The table that follows gathers 8 films with (110) faces together with their band gap, ionisation energy and electron affinity. The values are not measured but calculated, with PBE0@PBE as implemented in GPAW. The geometries come from an earlier relaxation with PBEsol.

\begin{tabular}{lrrrrr}
\hline
crystal & crystal structure & film & band gap (eV) & ionisation energy (eV) & electron affinity (eV) \\
\hline
BaS(110) & rock salt & 6.8 Å & 2.90 & 4.50 & 1.61 \\
PtSnS4(110) & Imma & 10.2 Å & 2.04 & 6.84 & 4.80 \\
AlP(110) & zinc blende & 17.4 Å & 2.47 & 6.55 & 4.08 \\
ZrHfO4(110) & I4\_1/a & 7.1 Å & 6.31 & 7.39 & 1.08 \\
SiGeO4(110) & C222\_1 & 15.0 Å & 6.94 & 10.05 & 3.11 \\
SnSiO4(110) & C222\_1 & 5.1 Å & 5.19 & 9.96 & 4.78 \\
CdTe(110) & zinc blende & 20.6 Å & 2.46 & 6.03 & 3.57 \\
ZnS(110) & zinc blende & 9.5 Å & 4.35 & 7.24 & 2.89 \\
\hline
\end{tabular}

No crystal in the table exceeds SiGeO4(110) in band gap (6.94 eV), and none falls below PtSnS4(110) (2.04 eV). A higher ionisation energy goes, in most cases, with a larger band gap. I note an exception in PtSnS4(110) and BaS(110). Although PtSnS4(110) has a higher ionisation energy (6.84 eV) than BaS(110) (4.50 eV), its band gap of 2.04 eV is smaller than the 2.90 eV found for BaS(110).